The following minimum direct gaps values were obtained from ABINIT calculations with G0W0@LDA. The set comprised 12 crystals that contain silver. The crystal structures had been relaxed with PBEsol beforehand. The mean atomic mass column was taken from the formula, not from the calculations.

<table>
<tr><th>crystal</th><th>minimum direct gap (eV)</th><th>mean atomic mass (u)</th></tr>
<tr><td>ScAgF4 (P4/mmm)</td><td>5.3</td><td>38.1</td></tr>
<tr><td>K2AgCl3 (P-3m1)</td><td>5.0</td><td>48.7</td></tr>
<tr><td>AgNbO3 (cubic perovskite)</td><td>3.1</td><td>49.8</td></tr>
<tr><td>Mg2Ag2CS (P4mm)</td><td>0.7</td><td>51.4</td></tr>
<tr><td>AgH (wurtzite)</td><td>2.6</td><td>54.4</td></tr>
<tr><td>Cu3AgO2 (R-3m)</td><td>1.5</td><td>55.1</td></tr>
<tr><td>AgCl (zinc blende)</td><td>2.7</td><td>71.7</td></tr>
<tr><td>AgCl (wurtzite)</td><td>2.6</td><td>71.7</td></tr>
<tr><td>AgCl (CsCl type)</td><td>3.8</td><td>71.7</td></tr>
<tr><td>Ag4SO (P-43m)</td><td>1.8</td><td>79.9</td></tr>
<tr><td>Na2AgI3 (P-3m1)</td><td>3.9</td><td>89.1</td></tr>
<tr><td>AgBr (rock salt)</td><td>3.9</td><td>93.9</td></tr>
</table>

Sorting the entries by minimum direct gap did not bring any order into the mean atomic mass. Of all entries, ScAgF4 had the largest minimum direct gap (5.3 eV) and Mg2Ag2CS the smallest (0.7 eV). Of the entries, 3 contain oxygen. Their mean minimum direct gap was 2.1 eV, against 3.4 eV for the others.